**Calculated minimum direct gap and mean nearest-neighbour distance for films with (10-10) faces**

The table below lists the minimum direct gap and mean nearest-neighbour distance of 19 films with (10-10) faces, calculated with PBEsol in Quantum ESPRESSO 7.5.

```
crystal	crystal structure	film	minimum direct gap (eV)	mean nearest-neighbour distance (Å)
InN(10-10)	wurtzite	9.2 Å	0.3	2.09
LaScO3(10-10)	P6_3/mmc	6.5 Å	3.7	2.09
Al4SbAs3(10-10)	–	14 Å, Sb at the surface	0.8	2.47
AlGa3In2N6(10-10)	P31m	14.8 Å	1.2	1.94
MgO(10-10)	P6_3/mmc	18.1 Å	3.1	2.00
HgSe(10-10)	P3_121	9.8 Å	1.1	2.52
ZnO(10-10)	wurtzite	8.4 Å	1.0	1.90
SiO2(10-10)	R32	4.6 Å	3.7	1.61
ZnTe(10-10)	wurtzite	14.8 Å	1.6	2.59
CdTe(10-10)	wurtzite	15.8 Å	1.1	2.78
BeO(10-10)	wurtzite	18.7 Å	5.9	1.62
AgCl(10-10)	wurtzite	10.9 Å	1.5	2.49
HgTe(10-10)	wurtzite	4.0 Å	1.0	2.76
CdS(10-10)	wurtzite	14.3 Å	1.3	2.48
Al6SbAs3P2(10-10)	P31m	12.0 Å	1.5	2.40
HgS(10-10)	wurtzite	3.6 Å	0.9	2.45
MgZn5O6(10-10)	P31m	9.7 Å	1.6	1.92
RhAgO2(10-10)	P6_3/mmc	5.3 Å	0.3	2.01
CsCdBr3(10-10)	P6_3/mmc	6.6 Å	3.2	2.92
```

The mean nearest-neighbour distance and the minimum direct gap show no clear relation in this table. The crystals MgO(10-10) and RhAgO2(10-10) have nearly the same mean nearest-neighbour distance, 2.00 Å and 2.01 Å, but their minimum direct gap differs clearly, at 3.1 eV and 0.3 eV. Averaged over the 7 crystals that contain oxygen, the minimum direct gap is 2.8 eV, against 1.3 eV for the rest.